## The outward shift of the neighbours and maximum shift of a host atom of selected point defects in crystals that contain tin, as calculated

The table below collects the outward shift of the neighbours and maximum shift of a host atom for 11 point defects in crystals that contain tin. Every value comes from a PET-OMat-S calculation carried out in UPET 0.3.1.

```
crystal    crystal structure                                                       defect  mean outward shift of neighbours (Å)  max. shift of a host atom (Å)
Si4SnC5                   Cm             C-on-Si antisite (site 1 of 4), cell of 30 atoms                                 -0.22                            0.2
Si5Sn3                 P-43m         Si vacancy (next to 1 Si and 3 Sn), cell of 31 atoms                                 -0.24                            0.4
Ge3Sn                     Cm            Sn-on-Ge antisite (site 2 of 9), cell of 24 atoms                                  0.11                            0.1
Au5Sn                    R32                          Au-on-Sn antisite, cell of 24 atoms                                 -0.03                            0.0
Ni3Sn2PCl                R3m                                 Cl vacancy, cell of 27 atoms                                 -0.10                            0.3
SiGeSn2                 P3m1                  Ge vacancy (next to 4 Sn), cell of 31 atoms                                 -0.47                            0.5
Si4Ge3Sn                  Cm  Sn-on-Si antisite (next to 2 Ge and 2 Si), cell of 32 atoms                                  0.18                            0.2
ZnAl6SnN8                 Pm                    N vacancy (site 4 of 6), cell of 31 atoms                                  0.03                            0.3
Ti5SnN6                 C2/m            Sn-on-Ti antisite (site 2 of 3), cell of 24 atoms                                  0.01                            0.1
SiGe2Sn                   Cm            Si-on-Sn antisite (site 2 of 3), cell of 36 atoms                                 -0.18                            0.2
Si2GeSn                  R3m                                 Sn vacancy, cell of 27 atoms                                 -0.58                            0.7
```

Of all entries, the Sn-on-Si antisite in Si4Ge3Sn has the largest outward shift of the neighbours, at 0.18 Å, while the Sn vacancy in Si2GeSn has the smallest outward shift of the neighbours, at -0.58 Å. Looking at the maximum shift of a host atom and the outward shift of the neighbours side by side, one tends to fall as the other rises: a larger maximum shift of a host atom mostly comes with a smaller outward shift of the neighbours. One departure from this trend is the Sn-on-Si antisite in Si4Ge3Sn: its maximum shift of a host atom of 0.2 Å is larger than that of the Au-on-Sn antisite in Au5Sn (0.0 Å), yet its outward shift of the neighbours, 0.18 Å, is larger than the -0.03 Å of the Au-on-Sn antisite in Au5Sn. The mean outward shift of the neighbours is -0.25 Å among the 6 crystals that contain silicon and 0.00 Å among the rest.